## Table: density, effective hole mass and band gap of crystals of space group P-42m

This table covers 15 crystals of space group P-42m. It shows density, effective hole mass and band gap. These were computed with PBE, using VASP 6.6.1.

```
crystal	density (g/cm³)	hole mass (mₑ)	band gap (eV)
ZnCdHg2S4	5.897	0.1	0.35
YGa6InN8	5.842	1.4	1.14
ScGa6InN8	5.670	1.7	1.47
InTl2SbS4	5.311	0.6	0.99
B4Sb2AsP	5.273	0.3	0.76
YAlGa2N4	4.970	1.2	1.37
In2HgS4	4.903	0.5	1.05
GeSnC14	4.867	0.4	1.78
NaCuAg2I4	4.673	0.7	1.41
AlIn7P8	4.367	0.1	0.73
MgZn2CdSe2S2	4.231	0.4	1.47
Na2CuAgI4	3.946	1.2	1.77
Al6GaBAs8	3.929	0.2	0.73
CaLi2I4	3.198	1.7	4.05
Si14GeSn	2.833	0.2	0.33
```

Is effective hole mass related to density in this table? Not in any clear way. The density of ZnCdHg2S4 is 5.897 g/cm³. For YGa6InN8, it is 5.842 g/cm³, nearly the same. But the effective hole mass values are 0.1 mₑ and 1.4 mₑ. The band gaps here come from PBE. Such gaps are usually smaller than measured ones. The volumes here come from PBE. They are usually slightly too large, so the densities are slightly too low.